Films with (11-20) faces that contain phosphorus compared by electron affinity, band gap and ionisation energy

For 14 films with (11-20) faces that contain phosphorus, the electron affinity, band gap and ionisation energy below were calculated with LDA in CP2K. Before these calculations, the crystal structures were relaxed with PBEsol.

```
crystal,crystal structure,film,electron affinity (eV),band gap (eV),ionisation energy (eV)
KTiPBr(11-20),R3m,3.8 Å,3.078,0.15,3.23
Al2PN(11-20),P3m1,5.2 Å,4.175,1.33,5.50
AlGa4P2N3(11-20),R3m,3.4 Å,3.633,2.30,5.93
AlGa2As2P(11-20),P3m1,4.0 Å,3.837,1.72,5.56
Ga2In3As2P3(11-20),R3m,8.2 Å,4.117,1.12,5.24
Al3AsP2(11-20),P3m1,5.9 Å,5.294,0.27,5.56
AlInP2(11-20),P3m1,14.0 Å,4.285,1.20,5.48
Al4AsP3(11-20),R3m,7.8 Å,4.526,1.24,5.76
MgCd2AsP(11-20),P3m1,4.2 Å,4.176,0.92,5.09
Ga5As2P3(11-20),R3m,7.8 Å,4.259,1.01,5.27
GaIn2As2P(11-20),P3m1,6.2 Å,4.788,0.36,5.15
B2PN(11-20),P3m1,8.6 Å,4.163,0.77,4.94
In2PN(11-20),P3m1,5.7 Å,4.899,0.55,5.45
AlGa3As2P2(11-20),R3m,7.9 Å,4.292,1.05,5.34
```

At 2.30 eV, the band gap of AlGa4P2N3(11-20) is the largest. At 0.15 eV, that of KTiPBr(11-20) is the smallest. Where the ionisation energy is higher, the band gap tends to be larger as well. An exception: Al3AsP2(11-20) has a higher ionisation energy than Ga2In3As2P3(11-20) (5.56 eV against 5.24 eV), and still its band gap of 0.27 eV is smaller than that of Ga2In3As2P3(11-20), 1.12 eV. With almost equal ionisation energy, 5.50 eV for Al2PN(11-20) and 5.56 eV for Al3AsP2(11-20), the two still differ clearly in band gap, 1.33 eV against 0.27 eV. Averaged over the 7 crystals that contain aluminium, the band gap is 1.30 eV, against 0.70 eV for the others.